Table of Drude plasma energy, mean nearest-neighbour distance and formation energy for crystals that contain carbon

The table below lists the Drude plasma energy, mean nearest-neighbour distance and formation energy of 12 crystals that contain carbon, calculated with PBEsol in GPAW.

| crystal | Drude plasma energy (eV) | mean nearest-neighbour distance (Å) | formation energy (eV/atom) |
|---|---|---|---|
| ZrAlC2 (R-3m) | 5.6 | 2.229 | -0.086 |
| HfTaMoC3 (Imm2) | 5.6 | 2.211 | -0.544 |
| ZrHfSiC (P4/mmm) | 2.9 | 2.501 | -0.427 |
| V2GeC (R3m) | 4.3 | 2.165 | -0.533 |
| ZrVC2 (R-3m) | 4.5 | 2.166 | -0.627 |
| WC (WC type) | 3.3 | 2.191 | -0.249 |
| TiTaC (R3m) | 4.6 | 2.119 | -0.623 |
| HfNbC2 (R-3m) | 5.7 | 2.250 | -0.842 |
| W2MoC3 (P-6m2) | 3.6 | 2.186 | -0.239 |
| HfTaWC3 (Imm2) | 6.4 | 2.208 | -0.531 |
| Hf2TaC3 (P-3m1) | 5.2 | 2.264 | -0.920 |
| MoSiC2 (P-4m2) | 5.4 | 1.937 | 0.427 |

The highest Drude plasma energy in the table is found for HfTaWC3 (6.4 eV), and the lowest Drude plasma energy for ZrHfSiC (2.9 eV). When formation energy is compared with Drude plasma energy, no clear pattern is found for these crystals.

The Drude plasma energy of V2GeC (4.3 eV) and that of HfTaWC3 (6.4 eV) differ clearly, even though their formation energy is almost the same (-0.533 eV/atom and -0.531 eV/atom). The mean Drude plasma energy is 5.5 eV for the 4 crystals that contain tantalum and 4.4 eV for all others in the table.